Films that contain bismuth: surface energy and work function

The table below lists surface energy and work function for 6 films that contain bismuth, all calculated at the PBE level with GPAW with local orbitals.

| crystal | crystal structure | film | surface energy (J/m²) | work function (eV) |
|---|---|---|---|---|
| TlBi(110) | zinc blende | 9.9 Å | 0.202 | 3.961 |
| AlGaBiSb(11-20) | R3m | 6.7 Å | 0.448 | 4.344 |
| CuAuSnBi(11-20) | P3m1 | 4.4 Å | 0.610 | 4.145 |
| NaBi(101) | P4/mmm | 16.9 Å | 0.284 | 3.539 |
| BiSb(010) | P2_1/m | 9.0 Å | 0.353 | 3.892 |
| Ga2BiSb(11-20) | R3m | 6.7 Å | 0.410 | 4.191 |

Where the work function is larger, the surface energy is usually higher too. The trend does not hold for TlBi(110) and NaBi(101). Although TlBi(110) has the larger work function (3.961 eV against 3.539 eV), its surface energy is lower: 0.202 J/m² against 0.284 J/m².